This table holds calculated net spin moments per atom for 15 crystals of space group I4mm. The method was PBE, and the program was SIESTA 5.4.2. Relaxation of the structures was done earlier, with PBEsol. The mean atomic mass column follows directly from each formula.

```
crystal      mean atomic mass (u)  net moment per atom (μB)
Hf2CrCN2                       75                      0.45
ZrTi5CrN7                      34                      0.16
TaVSe5                         90                      0.10
FeCoPt                        103                      1.59
CoNiCu                         60                      0.74
FeCoNi                         58                      1.63
CoNi2Pd2                       78                      0.75
Al3FeCo2Ni2                    47                      0.64
CsFe2SiAs                      70                      0.49
Ca3MnReSe7                     76                      0.36
CoNiRu                         73                      0.44
Ca3CrReSe7                     76                      0.31
Co3IrRu                        94                      0.89
SrMnOsO4                       57                      0.70
HfRuPb2O6                      79                      0.20
```

FeCoNi has the largest net spin moment per atom in the table, 1.63 μB. The smallest belongs to TaVSe5, with 0.10 μB. Knowing the mean atomic mass of a crystal here says little about its net spin moment per atom. For FeCoNi and SrMnOsO4 the mean atomic masses are nearly equal, 58 u and 57 u, while the net spin moments per atom differ clearly, 1.63 μB and 0.70 μB. Mean net spin moment per atom: 1.09 μB for the 4 crystals that contain iron, 0.46 μB for the others.